# Densities of states near the Fermi level of crystals that contain hafnium

The table below lists the densities of states near the Fermi level of 6 crystals that contain hafnium, as calculated with r2SCAN in GPAW 26.7.0. The geometries were taken from an earlier relaxation with LDA. The mean atomic mass is determined by the formula alone and does not come from the calculations.

| crystal | mean atomic mass (u) | DOS within 0.2 eV of the Fermi level (states/eV per atom) |
|---|---|---|
| HfV2W3 (Cmmm) | 138.65 | 0.917 |
| HfWO4 (I-4m2) | 71.05 | 0.373 |
| Hf2Si (I4/mcm) | 128.35 | 0.347 |
| HfGe2 (Cmcm) | 107.92 | 0.245 |
| HfN (NiAs type) | 96.25 | 0.235 |
| HfTiSi2 (P2_1/m) | 70.63 | 0.234 |

The density of states near the Fermi level ranges from 0.234 states/eV per atom for HfTiSi2 to 0.917 states/eV per atom for HfV2W3. For most entries, a higher mean atomic mass is accompanied by a higher density of states near the Fermi level. HfGe2 and HfWO4 run against this tendency. Although HfGe2 has the higher mean atomic mass (107.92 u, compared with 71.05 u for HfWO4), its density of states near the Fermi level of 0.245 states/eV per atom is lower than the 0.373 states/eV per atom of HfWO4.